This table gives the Fermi velocities of 7 crystals of space group P3m1. The figures were calculated, using PBE within SIESTA. Note for reference: the atomic positions and cells were relaxed with r2SCAN before these calculations were run. The column of mean atomic masses needs no calculation, since it comes straight from the formula.

```
crystal	mean atomic mass (u)	mean Fermi velocity (×10⁵ m/s)
Al2CuAg	56	8.597
GePbCO	77	2.953
TaWN2	98	2.587
AlWN2	60	2.412
BaGeCO	59	2.307
SrGeCO	47	2.010
Ti2CuAg	67	1.972
```

The Fermi velocity ranges from 1.972 ×10⁵ m/s for Ti2CuAg up to 8.597 ×10⁵ m/s for Al2CuAg. Knowing the mean atomic mass of a crystal here tells us little about its Fermi velocity.